**Crystals that contain scandium: minimum direct gaps**

We calculated the minimum direct gaps of 13 crystals that contain scandium. The method was PBEsol0, and the program was the unnamed code. The crystal structures were relaxed beforehand with PBEsol. Unlike the other columns, the mean atomic mass follows directly from the formula.

```
crystal,structure,minimum direct gap (eV),mean atomic mass (u)
ScFeO3,R32,4.8,29.8
LaScAl2O6,I-42m,5.4,33.4
LuScAl2O6,I-42m,5.5,37.0
Sc4InN5,R-3m,3.2,36.5
ScAl2BiO6,I-42m,4.4,40.4
Sc2Si2O7,C2/m,7.4,23.5
ScGa5N6,R3,4.1,39.8
ScN,P6_3/mmc,2.9,29.5
BaScBO3F2,P-62c,8.1,34.9
ScTaPb2O6,Amm2,4.5,73.6
ScAlGa4In2Se12,P1,2.1,76.4
ScAlN2,P4/mmm,2.4,25.0
Sc4AlGaN6,C2/m,3.4,30.0
```

The minimum direct gap is largest for BaScBO3F2 (8.1 eV) and smallest for ScAlGa4In2Se12 (2.1 eV). No clear pattern connects the mean atomic mass with the minimum direct gap in this table.